Calculations with RPBE, run in Quantum ESPRESSO, supplied the minimum direct gaps of the 11 crystals that contain scandium collected in the table below. The geometry of each crystal came from an earlier relaxation with PBE, a method other than the one used for the values here. One column stands apart: the mean atomic mass is read off the formula, not obtained from the calculations.

\begin{tabular}{lrrr}
\hline
crystal & structure & mean atomic mass (u) & minimum direct gap (eV) \\
\hline
Sc2GeTe2Se2 & Imm2 & 82.2 & 0.42 \\
ScAlBi2O6 & R3 & 58.6 & 3.58 \\
ScAlBi2O6 & P4/mmm & 58.6 & 1.11 \\
Sc2ZrPbO6 & Pmn2\_1 & 48.4 & 3.13 \\
ScTaO4 & P2/c & 48.3 & 4.11 \\
SrSc2Si2 & P4mm & 46.7 & 0.71 \\
Y3Sc4InN8 & Pm & 42.1 & 0.58 \\
ScAlIn2O6 & R3 & 39.8 & 2.89 \\
ScGa2InO6 & R3 & 39.5 & 2.84 \\
YScNb2O8 & P1 & 37.3 & 3.02 \\
Sc2GaInO6 & P-6m2 & 37.0 & 2.58 \\
\hline
\end{tabular}

No consistent relation between the mean atomic mass and the minimum direct gap emerges from these values. The minimum direct gap spans a range from 0.42 eV for Sc2GeTe2Se2 up to 4.11 eV for ScTaO4.